Data set on crystals of space group P4/mmm, with elastic constant C44, shear modulus and elastic constant C33

The table lists elastic constant C44, shear modulus and elastic constant C33 for 9 crystals of space group P4/mmm, all calculated with PET-OMat-S in UPET 0.3.1.

| crystal | C44 (GPa) | shear modulus (GPa) | C33 (GPa) |
|---|---|---|---|
| Nb2VMoSi8 | 161.2 | 120.13 | 349.1 |
| ZrVC2 | 152.0 | 163.84 | 508.2 |
| NbAl3Ni2 | 114.4 | 81.64 | 200.4 |
| Rh6SiGe | 112.9 | 81.88 | 287.3 |
| Fe2Pd9Pt | 87.1 | 60.85 | 197.9 |
| ReWO6 | 83.9 | 134.73 | 597.9 |
| BaSrTa2O6 | 50.5 | 74.27 | 345.3 |
| TaMoN2 | 40.9 | 83.52 | 614.9 |
| Cs2CdPbBr2Cl4 | 5.7 | 9.83 | 43.9 |

A tendency showed between elastic constant C33 and shear modulus: the two mostly rose together. Against this tendency, TaMoN2 had a higher elastic constant C33 than ZrVC2 (614.9 GPa and 508.2 GPa) but a lower shear modulus (83.52 GPa and 163.84 GPa). At the top of the range in shear modulus stood ZrVC2 with 163.84 GPa, and at the bottom Cs2CdPbBr2Cl4 with 9.83 GPa.